**Computed band gap, electron affinity and ionisation energy of sheets that contain selenium**

For 11 sheets that contain selenium, the band gap, electron affinity and ionisation energy were calculated with LDA in PySCF. The results are given below. Geometries come from a prior relaxation with r2SCAN+D3(BJ).

```
crystal                      form  band gap (eV)  electron affinity (eV)  ionisation energy (eV)
ZrPtSn2Se8           single layer           0.26                     5.6                     5.9
ZrHf3Se8             single layer           0.47                     5.3                     5.8
BiSbSe3              single layer           0.58                     5.1                     5.7
Bi2TeSe2             single layer           0.97                     5.0                     6.0
In2TeSe                  2 layers           0.71                     4.9                     5.6
BiSb3Te3Se3          single layer           0.51                     4.8                     5.4
AgSbP2Se6            single layer           1.29                     4.4                     5.7
GaSe         parallel, Se over Se           1.52                     4.2                     5.8
WMoSe4                   2 layers           1.18                     3.9                     5.1
WSeS                 single layer           1.75                     3.6                     5.4
WTeSe                    2 layers           0.80                     3.5                     4.3
```

There is an inverse tendency: where the electron affinity is larger, the band gap is usually smaller. Compare AgSbP2Se6 and WTeSe: the electron affinity is 4.4 eV for AgSbP2Se6 and 3.5 eV for WTeSe, so AgSbP2Se6 has the larger electron affinity. Its band gap is nevertheless larger, at 1.29 eV against 0.80 eV. A further case concerns Bi2TeSe2 and BiSb3Te3Se3. Here Bi2TeSe2 has the larger electron affinity, 5.0 eV against 4.8 eV for BiSb3Te3Se3, and its band gap (0.97 eV) is still larger than that of BiSb3Te3Se3 (0.51 eV). Of the crystals listed, 3 contain tungsten. Their mean electron affinity is 3.7 eV, while the others average 4.9 eV.